For 20 crystals that contain hafnium, the transverse speed of sound, minimum optical phonon frequency, Young's modulus and longitudinal speed of sound given below were calculated with PET-OMAD-S in UPET 0.3.1.

```json
[
  {"crystal": "Hf2CdAg", "structure": "P4mm", "transverse speed of sound (km/s)": 1.89, "min. optical phonon at Γ (cm⁻¹)": 82.55, "Young's modulus (GPa)": 112.9, "longitudinal speed of sound (km/s)": 3.583},
  {"crystal": "HfAg", "structure": "P4/nmm", "transverse speed of sound (km/s)": 2.08, "min. optical phonon at Γ (cm⁻¹)": 117.89, "Young's modulus (GPa)": 142.2, "longitudinal speed of sound (km/s)": 3.926},
  {"crystal": "Hf2Ge", "structure": "I4/mcm", "transverse speed of sound (km/s)": 2.40, "min. optical phonon at Γ (cm⁻¹)": 80.88, "Young's modulus (GPa)": 181.5, "longitudinal speed of sound (km/s)": 4.160},
  {"crystal": "Hf2Si", "structure": "I4/mcm", "transverse speed of sound (km/s)": 2.57, "min. optical phonon at Γ (cm⁻¹)": 98.45, "Young's modulus (GPa)": 192.5, "longitudinal speed of sound (km/s)": 4.418},
  {"crystal": "HfGeSe", "structure": "P4/nmm", "transverse speed of sound (km/s)": 2.61, "min. optical phonon at Γ (cm⁻¹)": 86.35, "Young's modulus (GPa)": 170.4, "longitudinal speed of sound (km/s)": 4.526},
  {"crystal": "HfTiGe2", "structure": "R-3m", "transverse speed of sound (km/s)": 2.47, "min. optical phonon at Γ (cm⁻¹)": 151.87, "Young's modulus (GPa)": 136.6, "longitudinal speed of sound (km/s)": 4.645},
  {"crystal": "HfSnS4", "structure": "P2_1", "transverse speed of sound (km/s)": 2.39, "min. optical phonon at Γ (cm⁻¹)": 69.86, "Young's modulus (GPa)": 84.3, "longitudinal speed of sound (km/s)": 4.661},
  {"crystal": "Hf2AlC", "structure": "R-3m", "transverse speed of sound (km/s)": 2.84, "min. optical phonon at Γ (cm⁻¹)": 128.93, "Young's modulus (GPa)": 200.4, "longitudinal speed of sound (km/s)": 4.794},
  {"crystal": "HfWSi", "structure": "Pnma", "transverse speed of sound (km/s)": 2.98, "min. optical phonon at Γ (cm⁻¹)": 99.64, "Young's modulus (GPa)": 294.3, "longitudinal speed of sound (km/s)": 5.130},
  {"crystal": "HfNiSi", "structure": "half-Heusler", "transverse speed of sound (km/s)": 2.98, "min. optical phonon at Γ (cm⁻¹)": 241.71, "Young's modulus (GPa)": 212.2, "longitudinal speed of sound (km/s)": 5.351},
  {"crystal": "HfTiB2", "structure": "R-3m", "transverse speed of sound (km/s)": 3.08, "min. optical phonon at Γ (cm⁻¹)": 219.48, "Young's modulus (GPa)": 199.8, "longitudinal speed of sound (km/s)": 5.578},
  {"crystal": "Hf3CN2", "structure": "I4/mmm", "transverse speed of sound (km/s)": 3.50, "min. optical phonon at Γ (cm⁻¹)": 125.64, "Young's modulus (GPa)": 411.1, "longitudinal speed of sound (km/s)": 5.894},
  {"crystal": "Hf3Ta2Nb2N7", "structure": "R3m", "transverse speed of sound (km/s)": 3.29, "min. optical phonon at Γ (cm⁻¹)": 42.70, "Young's modulus (GPa)": 359.6, "longitudinal speed of sound (km/s)": 5.986},
  {"crystal": "HfTiMoN3", "structure": "P3m1", "transverse speed of sound (km/s)": 2.77, "min. optical phonon at Γ (cm⁻¹)": 107.20, "Young's modulus (GPa)": 206.2, "longitudinal speed of sound (km/s)": 5.997},
  {"crystal": "HfNb3C4", "structure": "P-43m", "transverse speed of sound (km/s)": 2.78, "min. optical phonon at Γ (cm⁻¹)": 127.12, "Young's modulus (GPa)": 155.9, "longitudinal speed of sound (km/s)": 6.046},
  {"crystal": "ZrHf2N4", "structure": "R3m", "transverse speed of sound (km/s)": 3.65, "min. optical phonon at Γ (cm⁻¹)": 71.22, "Young's modulus (GPa)": 307.3, "longitudinal speed of sound (km/s)": 6.401},
  {"crystal": "HfMo2N3", "structure": "P-3m1", "transverse speed of sound (km/s)": 3.23, "min. optical phonon at Γ (cm⁻¹)": 119.18, "Young's modulus (GPa)": 308.3, "longitudinal speed of sound (km/s)": 6.547},
  {"crystal": "Hf2TiC2N", "structure": "P-3m1", "transverse speed of sound (km/s)": 4.03, "min. optical phonon at Γ (cm⁻¹)": 106.51, "Young's modulus (GPa)": 427.5, "longitudinal speed of sound (km/s)": 6.620},
  {"crystal": "Hf2Nb3N5", "structure": "R-3m", "transverse speed of sound (km/s)": 3.72, "min. optical phonon at Γ (cm⁻¹)": 84.71, "Young's modulus (GPa)": 382.1, "longitudinal speed of sound (km/s)": 6.664},
  {"crystal": "Hf2Ti2CN3", "structure": "R3m", "transverse speed of sound (km/s)": 4.05, "min. optical phonon at Γ (cm⁻¹)": 94.43, "Young's modulus (GPa)": 403.7, "longitudinal speed of sound (km/s)": 6.869}
]
```

Crystals with a higher transverse speed of sound tend to have a higher Young's modulus as well. The trend does not hold for HfNb3C4 relative to Hf2Si. The transverse speed of sound is higher for HfNb3C4 (2.78 km/s) than for Hf2Si (2.57 km/s), while the Young's modulus is lower for HfNb3C4 (155.9 GPa) than for Hf2Si (192.5 GPa). Hf2Ti2CN3 has the highest transverse speed of sound in the table, at 4.05 km/s, and Hf2CdAg the lowest, at 1.89 km/s. A mean transverse speed of sound of 3.53 km/s is found for the 8 crystals that contain nitrogen, compared with 2.59 km/s for all others.

Some of the crystals considered exist only on paper, and calculations of this kind cannot show whether all of them can be made.